## Computed distance to the site's neighbours, substitution energy and change in volume per atom for germanium-doped crystals

In SevenNet, with SevenNet-l3i5, the distance to the site's neighbours, substitution energy and change in volume per atom were calculated for 10 germanium-doped crystals, and the table reports the results.

```
crystal  crystal structure                      defect  mean distance to neighbours (Å)  substitution energy (eV)  change in volume (%)
SiC                 P6_3mc  Ge-doped, cell of 48 atoms                           2.2604                      3.56                   3.0
Al2BAs3               P3m1  Ge-doped, cell of 36 atoms                           2.5687                     -1.38                   2.4
Al2AsP               P-4m2  Ge-doped, cell of 32 atoms                           2.4603                      1.60                   1.2
GaCuS2               I-42d  Ge-doped, cell of 32 atoms                           2.3486                      1.36                   0.3
Al3AsP2               P3m1  Ge-doped, cell of 24 atoms                           2.4074                      1.36                   0.2
GaAs                  Pa-3  Ge-doped, cell of 32 atoms                           2.5050                      0.70                   0.0
InP            zinc blende  Ge-doped, cell of 54 atoms                           2.4206                      0.51                  -0.6
Ti3Al             P6_3/mmc  Ge-doped, cell of 24 atoms                           2.8381                     -0.64                  -0.7
Sb                    R-3m  Ge-doped, cell of 32 atoms                           3.1044                      0.29                  -1.0
AuSb2                 Pa-3  Ge-doped, cell of 24 atoms                           2.7132                      0.22                  -1.4
```

The distance to the site's neighbours and the change in volume per atom tend to move in opposite directions: crystals with a larger distance to the site's neighbours mostly show a smaller change in volume per atom. With a distance to the site's neighbours of 2.5687 Å, Ge-doped Al2BAs3 exceeds Ge-doped Al3AsP2 (2.4074 Å) in this respect, yet the change in volume per atom of Ge-doped Al2BAs3, 2.4 %, is larger than that of Ge-doped Al3AsP2, 0.2 %. At 3.0 %, the change in volume per atom of Ge-doped SiC is the largest in the set. That of Ge-doped AuSb2, -1.4 %, is the smallest. Here every defect is neutral, and atoms are exchanged with the pure elements when the energies are computed.